Work function and density of states near the Fermi level of single layers

I ran PW91 calculations in SIESTA for 10 single layers. The table gives their work function and density of states near the Fermi level.

| crystal | work function (eV) | DOS within 0.2 eV of the Fermi level (states/eV per atom) |
|---|---|---|
| TiSe2 | 5.39 | 0.24 |
| TiMo2S6 | 5.80 | 0.26 |
| GePb3Se7S | 5.96 | 0.40 |
| ZrTiTaS6 | 5.45 | 0.46 |
| NbWS4 | 6.04 | 0.46 |
| ZrTiMoS6 | 5.75 | 0.46 |
| VSnSe4 | 5.68 | 0.53 |
| HfWS4 | 6.15 | 0.53 |
| ReWS4 | 4.50 | 0.54 |
| ZrTiWS6 | 5.54 | 0.62 |

The work function of HfWS4 is the largest here, 6.15 eV. The work function of ReWS4 is the smallest, 4.50 eV. Sorting by work function doesn't bring the density of states near the Fermi level into any clear order. Similar work function doesn't mean similar density of states near the Fermi level here. TiMo2S6 and ZrTiMoS6 have 5.80 eV and 5.75 eV for the first, and 0.26 states/eV per atom and 0.46 states/eV per atom for the second.